# Table of mean nearest-neighbour distance, formation energy and density for crystals that contain ruthenium

For 6 crystals that contain ruthenium I give here the mean nearest-neighbour distance, formation energy and density. The values come from my own calculations with LDA, run in ABINIT 10.8.3. Of the quantities listed, only the mean atomic mass is not a calculated value, because it is given by the formula.

```
crystal,mean nearest-neighbour distance (Å),formation energy (eV/atom),density (g/cm³),mean atomic mass (u)
VRuSi (half-Heusler),2.4323,-0.2507,6.749,60.0
Ru3OsSi4 (Im-3m),2.5118,-0.6266,10.308,75.7
NiRu3 (P-6m2),2.5503,0.0733,12.022,90.5
AgRu3 (P4/mmm),2.6294,0.3597,12.281,102.8
TaNbRu2 (P4/mmm),2.6758,-0.2634,12.963,119.0
RuOs3Si4 (Im-3m),2.5220,-0.4727,13.180,98.0
```

The largest mean nearest-neighbour distance in the table belongs to TaNbRu2 (2.6758 Å), the smallest to VRuSi (2.4323 Å). On the whole, the mean atomic mass is higher where the mean nearest-neighbour distance is larger. Compare NiRu3 and RuOs3Si4. Although the mean nearest-neighbour distance of NiRu3 (2.5503 Å) is larger than that of RuOs3Si4 (2.5220 Å), the mean atomic mass of NiRu3 (90.5 u) is lower than that of RuOs3Si4 (98.0 u).

With LDA, volumes tend to come out slightly smaller than measured ones, which makes the densities slightly too high.